This table covers 10 crystals of two elements. Its columns show the density, Fermi velocity and maximum zone-centre phonon frequency without LO shift. Each value is the result of a calculation with HSE06, done in the unnamed plane-wave code.

\begin{tabular}{lrrrr}
\hline
crystal & structure & density (g/cm³) & mean Fermi velocity (×10⁵ m/s) & max. phonon at Γ, no LO shift (cm⁻¹) \\
\hline
In2Au & antifluorite & 9.9 & 13.657 & 117.0 \\
In2Rh & antifluorite & 8.8 & 10.548 & 162.8 \\
Ta3W & Fm-3m & 17.4 & 7.213 & 180.5 \\
NiW & Pmma & 15.5 & 4.652 & 249.3 \\
Ta2Ru & I4/mmm & 15.6 & 4.806 & 215.9 \\
In2Rh & P4/mmm & 8.8 & 9.074 & 208.8 \\
TiGe & NiAs type & 5.7 & 4.195 & 321.6 \\
TiPd & Pmma & 8.3 & 3.858 & 245.2 \\
Ti3Sn & Cu3Au type & 6.1 & 2.595 & 259.1 \\
AlRu & CsCl type & 8.1 & 6.757 & 317.1 \\
\hline
\end{tabular}

Ta3W has the highest density in the table, at 17.4 g/cm³. TiGe has the lowest, at 5.7 g/cm³. In most cases, the crystal with the higher density has the lower maximum zone-centre phonon frequency without LO shift. The tendency does not hold for Ta2Ru and In2Rh (antifluorite). With 15.6 g/cm³ against 8.8 g/cm³, Ta2Ru has the higher density, but with 215.9 cm⁻¹ against 162.8 cm⁻¹, its maximum zone-centre phonon frequency without LO shift is higher. Likewise, compare NiW with In2Rh (P4/mmm). The density is 15.5 g/cm³ for NiW and 8.8 g/cm³ for In2Rh (P4/mmm). The maximum zone-centre phonon frequency without LO shift is 249.3 cm⁻¹ for NiW and 208.8 cm⁻¹ for In2Rh (P4/mmm). Here the crystal with the higher density has the maximum zone-centre phonon frequency without LO shift that is higher.